## Crystals of space group P4mm: density of states near the Fermi level and Fermi velocity

Listed here are 11 crystals of space group P4mm with their density of states near the Fermi level and Fermi velocity, as calculated with LDA in Elk. Before these calculations I relaxed the crystal structures with a different method, PBE. Unlike the other columns, the mean atomic mass comes from the formula and not from any calculation.

```
crystal   mean atomic mass (u)  DOS within 0.2 eV of the Fermi level (states/eV per atom)  mean Fermi velocity (×10⁵ m/s)
Al2CuPt                   78.1                                                      0.255                             8.5
TiCdNiCu                  70.6                                                      0.490                             4.1
TaAlCu2                   83.8                                                      0.372                             5.7
TiZnNiCu                  58.9                                                      0.759                             3.0
TaAlCoNi                  81.4                                                      0.672                             3.5
Al2NiCu                   44.1                                                      0.309                             6.8
HfAlCu2                   83.1                                                      0.522                             4.6
TiAlCoNi                  48.1                                                      0.988                             2.5
PtRuSiGe                  99.2                                                      0.406                             4.5
IrRuSiGe                  98.5                                                      0.506                             4.7
TiAlCu2                   50.5                                                      0.660                             3.6
```

Where one crystal has a higher density of states near the Fermi level than another, its Fermi velocity is usually lower. HfAlCu2 has a higher density of states near the Fermi level than TiCdNiCu (0.522 states/eV per atom against 0.490 states/eV per atom), yet its Fermi velocity is higher: 4.6 ×10⁵ m/s against 4.1 ×10⁵ m/s. I also find the tendency broken by IrRuSiGe and PtRuSiGe. The density of states near the Fermi level of IrRuSiGe is higher, 0.506 states/eV per atom compared with 0.406 states/eV per atom for PtRuSiGe, but its Fermi velocity is higher, at 4.7 ×10⁵ m/s against 4.5 ×10⁵ m/s.